Calculated density, volume per atom and formation energy of crystals that contain tantalum

The table lists the density, volume per atom and formation energy of 17 crystals that contain tantalum. All values were calculated with PBEsol in Quantum ESPRESSO 7.5.

| crystal | structure | density (g/cm³) | volume per atom (Å³) | formation energy (eV/atom) |
|---|---|---|---|---|
| TaSi2Ge2C | Imm2 | 6.242 | 17.49 | 0.270 |
| Ta2In3 | P4/m | 12.056 | 19.46 | 0.229 |
| ScTi6Ta | P-6m2 | 6.091 | 17.48 | 0.058 |
| Ti3TaW4 | Cmmm | 13.760 | 15.99 | -0.005 |
| TaVSe5 | C2/m | 4.146 | 35.86 | -0.176 |
| TaNb2VSe10 | Pm | 5.360 | 26.72 | -0.338 |
| Ta4Ru2C3N3 | P-62m | 13.233 | 10.50 | -0.491 |
| TaPdSi | Pnma | 11.844 | 14.74 | -0.677 |
| ZrTa2C3 | P-3m1 | 11.814 | 11.46 | -0.800 |
| Zr3Ta5C8 | R-3m | 11.475 | 11.53 | -0.815 |
| Zr2Ta2PC2N | P4/mmm | 9.940 | 12.81 | -0.831 |
| Ta3CrMo2N6 | P3m1 | 12.180 | 9.89 | -0.883 |
| Ti4TaC5 | I4/mmm | 7.081 | 10.14 | -0.909 |
| Ta3WN4 | Imm2 | 15.514 | 10.47 | -1.106 |
| LiTa2AgO6 | R32 | 8.358 | 11.38 | -2.380 |
| SrTaO3 | I4/mcm | 8.130 | 12.93 | -2.973 |
| YTaO4 | C2/c | 7.685 | 12.02 | -3.362 |

- Crystals with a higher formation energy mostly have a larger volume per atom as well.
- An exception is Ta4Ru2C3N3. Its formation energy of -0.491 eV/atom is higher than the -2.973 eV/atom of SrTaO3. Its volume per atom of 10.50 Å³ is smaller than the 12.93 Å³ of SrTaO3.
- Ta3CrMo2N6 and YTaO4 are another exception. Ta3CrMo2N6 has the higher formation energy, with -0.883 eV/atom against -3.362 eV/atom. Yet its volume per atom of 9.89 Å³ is smaller than that of YTaO4, which is 12.02 Å³.
- No crystal in the table has a formation energy above that of TaSi2Ge2C, which is 0.270 eV/atom. No crystal has one below that of YTaO4, which is -3.362 eV/atom.